**Calculated maximum shift of a host atom and outward shift of the neighbours for point defects in crystals that contain lanthanum**

We calculated maximum shift of a host atom and outward shift of the neighbours for 12 point defects in crystals that contain lanthanum. The method was PET-OMAD-S and the program was UPET. The results are collected in the table below.

```
crystal,crystal structure,defect,max. shift of a host atom (Å),mean outward shift of neighbours (Å)
LaYZn5Pd5,P3m1,"Zn-on-Pd antisite (next to 3 La, 3 Pd and 6 Zn), cell of 36 atoms",0.054,-0.01
LaBi,rock salt,"La vacancy, cell of 31 atoms",0.052,0.02
LaYAl6,P-6m2,"La vacancy, cell of 47 atoms",0.323,-0.24
Ba2LaTaCu2O8,P4/mmm,"Ba vacancy, cell of 27 atoms",0.217,0.05
La2Al2GaAs,Imm2,"As-on-Ga antisite, cell of 30 atoms",0.040,0.04
La2SbTe3,P4/nmm,"Sb-on-Te antisite (site 2 of 3), cell of 24 atoms",0.092,-0.01
La2CuPdSb4,P-4m2,"La-on-Pd antisite, cell of 32 atoms",0.764,0.28
LaRhSi3,I4mm,"Rh-on-Si antisite (5-fold site), cell of 25 atoms",0.062,0.02
La8Pt5Ir,I-4,"Ir-on-Pt antisite (site 2 of 2), cell of 28 atoms",0.130,-0.06
La2Au3Sb,Pmm2,"Sb vacancy, +1% biaxial strain in the (001) plane, cell of 23 atoms",0.295,-0.24
LaCu2Ge2,I4/mmm,"Ge vacancy, cell of 24 atoms",0.152,-0.11
LaRu2P2,I4/mmm,"Ru-on-La antisite, cell of 25 atoms",0.152,0.01
```

We find no clear trend connecting maximum shift of a host atom and outward shift of the neighbours for these crystals.